This table collects calculated band gaps for 10 crystals of space group Amm2 that contain oxygen. The calculations were carried out in VASP 6.6.1 with PBEsol. Before these calculations, the structures were relaxed using a different method, PBE. The mean atomic mass is fixed by the formula, so it is not one of the calculated results. This type of calculation does not establish that every crystal listed can be made. Some of them exist only on paper.

```
crystal,mean atomic mass (u),band gap (eV)
BaSrTa2O6,68.3,0.00
Fe4O3F5,30.5,0.00
ScTaPb2O6,73.6,2.77
MgZnSn4O10,45.3,1.18
VMoO5,32.4,0.00
MgZnGe4O10,33.8,1.58
MgV2SnO8,31.1,0.78
MgZnSi4O10,22.6,3.57
ZnPt3S4O2,81.1,0.00
ScNb2AlPb4O12,63.9,2.33
```

In the series MgZnSi4O10 3.57 eV, MgZnGe4O10 1.58 eV, MgZnSn4O10 1.18 eV, only one element changes, moving down its group, and the band gap falls at each step. No clear trend links the band gap to the mean atomic mass in this set of results.